# Densities of states near the Fermi level: values for crystals of space group Imm2

Calculations with PBE in FLEUR supplied the densities of states near the Fermi level shown below for 8 crystals of space group Imm2. Before these calculations, the structures were relaxed with PBEsol. Unlike the other columns, the mean atomic mass comes from the formula rather than from the calculations.

| crystal | mean atomic mass (u) | DOS within 0.2 eV of the Fermi level (states/eV per atom) |
|---|---|---|
| FeCoNi | 58 | 1.097 |
| TaMoC2 | 75 | 0.587 |
| WMoN2 | 77 | 0.515 |
| Ta3VWC5 | 84 | 0.447 |
| HfTiRuN3 | 62 | 0.379 |
| Hf2Mo3SiCN3 | 73 | 0.366 |
| HfTa3WC5 | 97 | 0.329 |
| Zr3Hf2SiCN3 | 71 | 0.310 |

At one end of the range stands FeCoNi, with a density of states near the Fermi level of 1.097 states/eV per atom. At the other stands Zr3Hf2SiCN3, with 0.310 states/eV per atom. The density of states near the Fermi level and the mean atomic mass show no clear relation in this table. Among the entries, 4 crystals contain hafnium. Their mean density of states near the Fermi level is 0.346 states/eV per atom, while that of the others is 0.661 states/eV per atom.